The table lists the Young's modulus and density of 12 crystals of space group Pmn2_1, calculated with SevenNet-0 in SevenNet.

| crystal | Young's modulus (GPa) | density (g/cm³) |
|---|---|---|
| Al2SeS | 28.03 | 2.7 |
| PdPtSi2 | 81.36 | 9.7 |
| NbHN | 151.10 | 6.2 |
| Pd2SiGe | 70.46 | 8.3 |
| Ni2SiGe | 87.50 | 7.0 |
| In2AsP | 58.78 | 5.0 |
| TiSiO4 | 333.73 | 4.2 |
| Pt2SiGe | 51.37 | 12.5 |
| NiRuSi2 | 144.31 | 6.9 |
| IrRuSiGe | 128.74 | 11.1 |
| Tl2Ag2AsCl | 14.33 | 7.1 |
| PtRuSiGe | 94.59 | 10.8 |

Across the table, the density and the Young's modulus vary without a clear connection. Replacing one element by the next in its group lowers the Young's modulus each time: Ni2SiGe 87.50 GPa, Pd2SiGe 70.46 GPa, Pt2SiGe 51.37 GPa. These calculations do not establish that every crystal here can be made. Some exist only on paper.